We start from a table of 11 crystals of two elements. For each one it gives the Poisson's ratio, heat capacity at 300 K and mean nearest-neighbour distance, as calculated with PBEsol in VASP.

```
crystal    structure  Poisson's ratio  isobaric heat capacity at 300 K (J/(K·mol of atoms))  mean nearest-neighbour distance (Å)
Si3Ge          P-3m1           0.2261                                                  20.8                                 2.37
OsSe2           Pa-3           0.2383                                                  23.2                                 2.47
NaCl       rock salt           0.2569                                                  25.2                                 2.80
CaNi2    cubic Laves           0.3023                                                  24.4                                 2.64
PdIr          P4/mmm           0.3036                                                  25.1                                 2.72
ScIn3     Cu3Au type           0.3193                                                  25.4                                 3.15
Sc2O3           C2/m           0.3350                                                  19.3                                 2.03
CuSe2           Pnnm           0.3392                                                  24.7                                 2.42
AlAg           P-3m1           0.3778                                                  24.7                                 2.74
InAg3     Cu3Au type           0.3803                                                  25.8                                 2.93
PtSb       NiAs type           0.3849                                                  25.1                                 2.75
```

If we order the crystals by heat capacity at 300 K, the mean nearest-neighbour distance mostly increases along the list as well. Not every pair follows this. Although CuSe2 has a higher heat capacity at 300 K than CaNi2 (24.7 J/(K·mol of atoms) against 24.4 J/(K·mol of atoms)), its mean nearest-neighbour distance is smaller (2.42 Å against 2.64 Å). Looking down the mean nearest-neighbour distance column, the largest value belongs to ScIn3 (3.15 Å) and the smallest to Sc2O3 (2.03 Å).